Crystals that contain gallium: net spin moment per atom and band gap

Calculated values (PBE+U, GPAW) of the net spin moment per atom and band gap are tabulated for 6 crystals that contain gallium. The crystal structures had been relaxed beforehand with PBEsol. Mean atomic masses are taken from the formulas, not from the calculations.

```
crystal    structure  mean atomic mass (u)  net moment per atom (μB)  band gap (eV)
V2MnGaO6          R3                  32.3                      0.80           0.00
VGaSe4          Cmmm                  72.8                      0.14           0.00
GaCuSn2O6       Pmm2                  46.7                      0.02           0.00
GaFe3O6           R3                  33.3                      1.50           0.65
LaGa2FeO6      I-42m                  43.0                      0.50           1.48
TaGaCu4O8      I-4m2                  45.2                      0.29           1.69
```

The net spin moment per atom ranges from 0.02 μB for GaCuSn2O6 to 1.50 μB for GaFe3O6. Crystals with a higher mean atomic mass mostly have a smaller net spin moment per atom. VGaSe4 and GaCuSn2O6 run against this. VGaSe4 has the higher mean atomic mass (72.8 u against 46.7 u), but its net spin moment per atom, 0.14 μB, is larger than the 0.02 μB of GaCuSn2O6.